8 films with (100) faces are listed below with their density of states near the Fermi level and work function. All values were calculated with rev-vdW-DF2 in VASP. Geometries come from an earlier relaxation with PBE.

| crystal | crystal structure | film | DOS within 0.2 eV of the Fermi level (states/eV per atom) | work function (eV) |
|---|---|---|---|---|
| WMo(100) | Cmmm | 7.9 Å | 1.31 | 4.33 |
| TaNiSi2(100) | Pmn2_1 | 4.1 Å | 0.60 | 4.58 |
| MnAlGe(100) | P4/nmm | 9.7 Å | 0.57 | 4.75 |
| WP2(100) | C2/m | 7.4 Å | 0.56 | 4.94 |
| VO2(100) | rutile | 11.5 Å | 0.48 | 6.08 |
| Pt2SiGe(100) | Pmn2_1 | 7.3 Å | 0.44 | 5.00 |
| Pd2SiGe(100) | Pmn2_1 | 3.5 Å | 0.40 | 4.93 |
| Zr2HfN3(100) | C2/m | 20.6 Å | 0.35 | 2.68 |

Range of the work function: from 2.68 eV for Zr2HfN3(100) to 6.08 eV for VO2(100). The work function and the density of states near the Fermi level show no consistent connection here.